The following table contains band gaps for 15 crystals that contain lutetium. The values were calculated with CP2K at the PBE level. Prior to these calculations, all structures were relaxed using PBEsol. The mean atomic mass is not a result of the calculations but follows directly from the formula.

```
crystal,structure,mean atomic mass (u),band gap (eV)
Lu6ZnInC2,P4/mmm,125.40,0.00
LuMg,WC type,99.64,0.00
LuVAg,I4mm,111.26,0.00
Lu2AsPO8,I-4m2,48.65,4.24
Lu3YO6,R3,70.98,4.30
LuYP2O8,I-4m2,37.82,6.07
LuSc2BiO6,P4/mmm,56.99,1.16
LaLuMgGe2,Cmmm,96.69,0.00
LuNi2,cubic Laves,97.45,0.00
Lu2Ti2O7,Fd-3m,50.70,2.62
LuScZr2O7,Imma,46.76,2.04
LuSc5Ta2O14,C2,44.80,3.45
LuNbO4,P2_1,55.31,2.63
LuScO3,R-3c,53.58,3.04
LuNi4P2,P4_2/mnm,67.38,0.00
```

Crystals with a larger band gap tend to have a lower mean atomic mass. This tendency is not followed by Lu3YO6 and LuScZr2O7. Although Lu3YO6 has the larger band gap (4.30 eV against 2.04 eV), its mean atomic mass is higher (70.98 u against 46.76 u).